# Lattice parameter a and net spin moment per atom of crystals with the spinel structure

The following table covers 11 crystals with the spinel structure and gives their lattice parameter a and net spin moment per atom as calculated with PBEsol in the unnamed plane-wave code.

```
crystal	a (Å)	net moment per atom (μB)
ZnNi2O4	8.15	0.29
MnAl2O4	8.18	0.00
Cr2CuO4	8.24	0.71
Cr2FeO4	8.27	0.28
ZnCr2O4	8.30	0.86
MnGa2O4	8.42	0.00
Cr2CdO4	8.57	0.86
MnIn2O4	9.00	0.00
Cr2FeS4	9.70	0.29
In2NiS4	10.37	0.18
Cr2CdSe4	10.68	0.86
```

The table shows no clear relation between the lattice parameter a and the net spin moment per atom. Averaged over the 8 crystals that contain oxygen, the lattice parameter a is 8.39 Å. The other crystals average 10.25 Å.